# Volume per atom and density for crystals of space group P6_3/m

For 7 crystals of space group P6_3/m we ran PET-OMAD-S calculations in UPET 0.3.1. The table shows the resulting volume per atom and density. The mean atomic mass in the table is not a calculated result. It follows directly from the formula.

| crystal | volume per atom (Å³) | mean atomic mass (u) | density (g/cm³) |
|---|---|---|---|
| InMo3Te3 | 24.693 | 112.2 | 7.55 |
| RbMo3Te3 | 27.262 | 108.0 | 6.58 |
| InMo3S3 | 18.997 | 71.3 | 6.23 |
| Ga3NO3 | 13.097 | 38.7 | 4.91 |
| Si3As4 | 24.493 | 54.8 | 3.72 |
| Si3N4 | 10.490 | 20.0 | 3.17 |
| SiP2O7 | 11.771 | 20.2 | 2.85 |

The largest volume per atom in the table belongs to RbMo3Te3 (27.262 Å³). The smallest volume per atom belongs to Si3N4 (10.490 Å³). Crystals with a higher mean atomic mass tend to have a larger volume per atom as well, though not in every case. Compare InMo3Te3 with RbMo3Te3: InMo3Te3 has a higher mean atomic mass (112.2 u versus 108.0 u), and still its volume per atom of 24.693 Å³ is smaller than the 27.262 Å³ of RbMo3Te3. The mean volume per atom is 23.651 Å³ for the 3 crystals that contain molybdenum and 14.963 Å³ for all others.